Results for crystals that contain rubidium, volume per atom, band gap and density

The table below lists the volume per atom, band gap and density of 7 crystals that contain rubidium, all calculated with PBEsol in GPAW 26.7.0.

<table>
<tr><th>crystal</th><th>structure</th><th>volume per atom (Å³)</th><th>band gap (eV)</th><th>density (g/cm³)</th></tr>
<tr><td>Cs2RbAgF6</td><td>Fm-3m</td><td>20.395</td><td>0.0</td><td>4.7</td></tr>
<tr><td>CsRb3</td><td>Fm-3m</td><td>89.905</td><td>0.0</td><td>1.8</td></tr>
<tr><td>RbInCu2O4</td><td>Amm2</td><td>13.678</td><td>0.0</td><td>5.9</td></tr>
<tr><td>Rb4Sb3Br3</td><td>Cm</td><td>46.501</td><td>0.0</td><td>3.4</td></tr>
<tr><td>RbKAu2</td><td>Heusler</td><td>30.904</td><td>0.0</td><td>7.0</td></tr>
<tr><td>CsRbGe2I6</td><td>P4/mmm</td><td>40.279</td><td>0.3</td><td>4.6</td></tr>
<tr><td>Rb2ScTlCl6</td><td>Fm-3m</td><td>32.063</td><td>3.1</td><td>3.3</td></tr>
</table>

The density spans from 1.8 g/cm³ for CsRb3 up to 7.0 g/cm³ for RbKAu2. Crystals with a higher density tend to have a smaller volume per atom, though the trend is not strict.

One pair that goes against the trend is Rb4Sb3Br3 and Rb2ScTlCl6. The density is 3.4 g/cm³ for Rb4Sb3Br3 and 3.3 g/cm³ for Rb2ScTlCl6, while the volume per atom is 46.501 Å³ and 32.063 Å³, so the volume per atom of Rb4Sb3Br3 is larger despite its higher density. Even with a larger volume per atom, Rb4Sb3Br3 is denser than Rb2ScTlCl6, because the atoms in Rb4Sb3Br3 are heavier on average (94.7 u against 63.3 u). Density is mean atomic mass divided by volume per atom, so the mass difference is what decides it.